For 10 crystals of three elements, I computed the effective hole mass, band gap and effective electron mass with VASP at the PBEsol level, and the results are collected in the following table.

\begin{tabular}{lrrrr}
\hline
crystal & structure & hole mass (mₑ) & band gap (eV) & electron mass (mₑ) \\
\hline
Si3SnO8 & P2/m & 1.32 & 2.982 & 0.4 \\
Sr2SnS4 & Ama2 & 1.39 & 2.467 & 0.4 \\
K3NbSe4 & R3c & 1.08 & 1.696 & 1.0 \\
Ga3SbO6 & R3 & 1.74 & 1.466 & 0.6 \\
Be2Cd3Te5 & R3m & 0.24 & 1.050 & 0.1 \\
CsLiSe2 & P6\_3/mmc & 0.98 & 1.026 & 0.5 \\
AlIn4P5 & R3m & 0.17 & 0.891 & 0.1 \\
Ga2Se2S & Cm & 0.75 & 0.504 & 0.1 \\
Li5AsO & F-43m & 0.22 & 0.478 & 0.1 \\
AlBAs2 & R3m & 0.22 & 0.345 & 0.3 \\
\hline
\end{tabular}

Where one crystal has a larger effective electron mass than another, its effective hole mass is in most cases larger too. Compared with Ga2Se2S, AlBAs2 has a larger effective electron mass, 0.3 mₑ against 0.1 mₑ. Its effective hole mass, however, is smaller: 0.22 mₑ for AlBAs2 and 0.75 mₑ for Ga2Se2S.